**Results for crystals of space group I-4m2: estimated Vickers hardness, elastic constant C44 and mean nearest-neighbour distance**

This section turns to 15 crystals of space group I-4m2, whose estimated Vickers hardness, elastic constant C44 and mean nearest-neighbour distance were computed with SevenNet-0 as implemented in SevenNet and are listed in the table that follows.

```json
[
  {"crystal": "Ga5AsP4", "estimated Vickers hardness (GPa)": 4, "C44 (GPa)": 33.62, "mean nearest-neighbour distance (Å)": 2.3944},
  {"crystal": "AlIn2As2P", "estimated Vickers hardness (GPa)": 4, "C44 (GPa)": 29.26, "mean nearest-neighbour distance (Å)": 2.5399},
  {"crystal": "AlGa2P3", "estimated Vickers hardness (GPa)": 4, "C44 (GPa)": 34.51, "mean nearest-neighbour distance (Å)": 2.3830},
  {"crystal": "Ga2InP3", "estimated Vickers hardness (GPa)": 4, "C44 (GPa)": 31.42, "mean nearest-neighbour distance (Å)": 2.4221},
  {"crystal": "In5As2P3", "estimated Vickers hardness (GPa)": 4, "C44 (GPa)": 26.81, "mean nearest-neighbour distance (Å)": 2.5978},
  {"crystal": "Si2Ge3Sn", "estimated Vickers hardness (GPa)": 3, "C44 (GPa)": 18.43, "mean nearest-neighbour distance (Å)": 2.4696},
  {"crystal": "In5Sb2P3", "estimated Vickers hardness (GPa)": 2, "C44 (GPa)": 15.04, "mean nearest-neighbour distance (Å)": 2.6589},
  {"crystal": "Al5AsP4", "estimated Vickers hardness (GPa)": 5, "C44 (GPa)": 41.33, "mean nearest-neighbour distance (Å)": 2.3916},
  {"crystal": "Al2Ga3Sb2As3", "estimated Vickers hardness (GPa)": 3, "C44 (GPa)": 23.95, "mean nearest-neighbour distance (Å)": 2.5380},
  {"crystal": "In3Sb2P", "estimated Vickers hardness (GPa)": 2, "C44 (GPa)": 15.23, "mean nearest-neighbour distance (Å)": 2.7443},
  {"crystal": "In5Sb3P2", "estimated Vickers hardness (GPa)": 2, "C44 (GPa)": 14.84, "mean nearest-neighbour distance (Å)": 2.7194},
  {"crystal": "Al3As2P", "estimated Vickers hardness (GPa)": 5, "C44 (GPa)": 43.76, "mean nearest-neighbour distance (Å)": 2.4340},
  {"crystal": "In2BAs2P", "estimated Vickers hardness (GPa)": 2, "C44 (GPa)": 4.83, "mean nearest-neighbour distance (Å)": 2.3411},
  {"crystal": "Al3SbAs2", "estimated Vickers hardness (GPa)": 4, "C44 (GPa)": 30.53, "mean nearest-neighbour distance (Å)": 2.5197},
  {"crystal": "GaIn2As2P", "estimated Vickers hardness (GPa)": 4, "C44 (GPa)": 25.87, "mean nearest-neighbour distance (Å)": 2.5470}
]
```

Of all the crystals listed, Al3As2P shows the highest elastic constant C44 (43.76 GPa), while the lowest elastic constant C44 belongs to In2BAs2P (4.83 GPa). As a rough tendency, rather than a strict rule, the elastic constant C44 is higher for those crystals whose estimated Vickers hardness is higher. For the 6 crystals that contain aluminium, the elastic constant C44 averages 33.89 GPa, whereas for the remaining crystals it averages 20.68 GPa.